Mean nearest-neighbour distance, surface energy and work function in a set of films with (100) faces

Calculations with PBEsol in VASP 6.6.1 provide the mean nearest-neighbour distance, surface energy and work function of 11 films with (100) faces, which are given in the table below.

```
crystal        crystal structure    film  mean nearest-neighbour distance (Å)  surface energy (J/m²)  work function (eV)
Mn2Sb(100)                P4/nmm   7.7 Å                                2.585                  1.369               4.278
InSb(100)                   Imm2  16.8 Å                                3.034                  0.429               4.234
CaSi(100)                   Cmcm   4.5 Å                                2.646                  1.108               3.124
P3N5(100)                   Imm2   6.5 Å                                1.634                  3.660               6.550
TaVN(100)                 P4/nmm   7.6 Å                                2.039                  3.306               3.926
Ti2Mo2CN(100)              I-4m2   4.2 Å                                2.015                  2.080               3.977
HfCo2Si2(100)             I4/mmm   3.7 Å                                2.303                  2.614               4.737
BaSn(100)                   Cmcm  10.7 Å                                3.217                  0.741               2.826
PdIrGe(100)               P4/nmm   9.6 Å                                2.442                  1.600               5.012
NiPdSi2(100)                P2_1  13.4 Å                                2.358                  1.084               4.926
Ti3CN2(100)                 C2/m   4.5 Å                                2.056                  3.688               3.858
```

As the surface energy increases, the mean nearest-neighbour distance mostly decreases. Compare Mn2Sb(100) with NiPdSi2(100). The surface energy is higher for Mn2Sb(100) (1.369 J/m², against 1.084 J/m²), while the mean nearest-neighbour distance of Mn2Sb(100) is larger (2.585 Å, against 2.358 Å). The mean nearest-neighbour distance is largest for BaSn(100), at 3.217 Å, and smallest for P3N5(100), at 1.634 Å.